Calculated minimum optical phonon frequency, transverse speed of sound and shear modulus for crystals that contain antimony

The following minimum optical phonon frequency, transverse speed of sound and shear modulus of 20 crystals that contain antimony were calculated with UPET at the PET-MAD-S 1.6 level.

```
crystal       structure  min. optical phonon at Γ (cm⁻¹)  transverse speed of sound (km/s)  shear modulus (GPa)
InSi2SbO8         I-4m2                           127.87                               4.3                   98
Al2SbP            P-4m2                           102.80                               3.2                   35
Ba2InSbO6        P4/mmm                            86.68                               3.4                   81
La4SbP3           Pm-3m                            67.48                               2.8                   43
AlInBSb3             Cm                            58.42                               2.5                   34
Al4SbAsP2           R3m                            54.12                               3.4                   38
B5Sb3As8             Pm                            45.61                               1.9                   18
AlGaIn2Sb4         Pmm2                            44.68                               2.1                   23
Ga3In2Sb5          Imm2                            41.55                               2.1                   25
SrLi2CdSb2       Pmc2_1                            38.40                               1.9                   18
GaIn3Sb3P          Amm2                            37.38                               2.1                   24
AlGa2InSb4         P3m1                            33.16                               2.2                   26
Al7Sb5As2           R3m                            31.64                               2.7                   30
GaInTlSb3          Imm2                            31.62                               1.8                   21
Al3Ga3Sb5P         P3m1                            31.60                               2.6                   32
Al2In3Sb3As2        R3m                            28.33                               2.2                   25
In5Sb3P2            R3m                            27.11                               2.0                   22
Ag3SbTe4           C2/m                            26.25                               1.3                   12
CaZn2SbP           Pmmm                           -33.60                               2.4                   27
Na2CuSbI6          P4/m                           -74.55                               1.2                    7
```

In general, the minimum optical phonon frequency is higher where the shear modulus is higher. CaZn2SbP and B5Sb3As8 go against this tendency: CaZn2SbP has the higher shear modulus (27 GPa against 18 GPa), yet its minimum optical phonon frequency is lower (-33.60 cm⁻¹ against 45.61 cm⁻¹). The comparison of Al3Ga3Sb5P with AlGaIn2Sb4 gives one more exception. Although Al3Ga3Sb5P has the higher shear modulus of the two, 32 GPa against 23 GPa, its minimum optical phonon frequency of 31.60 cm⁻¹ is lower than the 44.68 cm⁻¹ found for AlGaIn2Sb4. The minimum optical phonon frequency of InSi2SbO8, 127.87 cm⁻¹, is the highest minimum optical phonon frequency listed, while that of Na2CuSbI6, -74.55 cm⁻¹, is the lowest minimum optical phonon frequency.

The table reports imaginary phonon frequencies as negative numbers. Any negative entry marks the structure as unstable in its current form.